### Crystals of space group C222: mean nearest-neighbour distance, lattice parameter c and net spin moment per atom

Calculated mean nearest-neighbour distance, lattice parameter c and net spin moment per atom for 6 crystals of space group C222. Method: PBE. Code: Quantum ESPRESSO 7.5.

| crystal | mean nearest-neighbour distance (Å) | c (Å) | net moment per atom (μB) |
|---|---|---|---|
| HfV2O6 | 1.799 | 6.4112 | 0.22 |
| Mn2SeS | 2.413 | 5.6773 | 0.00 |
| Ti3TaO8 | 1.972 | 5.4752 | 0.04 |
| Ti3WO8 | 1.956 | 5.4748 | 0.12 |
| Ti3NbO8 | 1.969 | 5.4667 | 0.03 |
| Ti3VO8 | 1.932 | 5.3612 | 0.08 |

As net spin moment per atom goes up, mean nearest-neighbour distance mostly goes down. A few rows do not fit. Compare Ti3TaO8 and Ti3NbO8. Ti3TaO8 has the larger net spin moment per atom, 0.04 μB against 0.03 μB. But its mean nearest-neighbour distance is larger, 1.972 Å against 1.969 Å. For net spin moment per atom, HfV2O6 is at the top with 0.22 μB and Mn2SeS at the bottom with 0.00 μB. Group trend for net spin moment per atom: Ti3VO8 0.08 μB, Ti3NbO8 0.03 μB, Ti3TaO8 0.04 μB. Not monotonic.